For 8 crystals of space group Cmcm, we calculated the densities of states near the Fermi level with WC, using SIESTA 5.4.2, and gathered the results in the table. The structures themselves were not relaxed in these calculations. That step had been done earlier with PBEsol. Mean atomic masses need no calculations of this kind, since the formula fixes them.

| crystal | DOS within 0.2 eV of the Fermi level (states/eV per atom) | mean atomic mass (u) |
|---|---|---|
| TaMo2 | 0.45 | 124 |
| FeHSe2 | 0.77 | 54 |
| YAlSi | 0.28 | 48 |
| NiP | 0.42 | 45 |
| NiB | 0.28 | 35 |
| CaSi | 0.46 | 34 |
| FeHS2 | 0.62 | 30 |
| FeHO2 | 0.53 | 22 |

Swap one element for the next one down its group, and the density of states near the Fermi level goes up every time: FeHO2 0.53 states/eV per atom, FeHS2 0.62 states/eV per atom, FeHSe2 0.77 states/eV per atom. Whatever the density of states near the Fermi level, the mean atomic mass seems to go its own way in this table. Split the table in two. The 3 crystals that contain hydrogen average 0.64 states/eV per atom in density of states near the Fermi level, the others 0.38 states/eV per atom.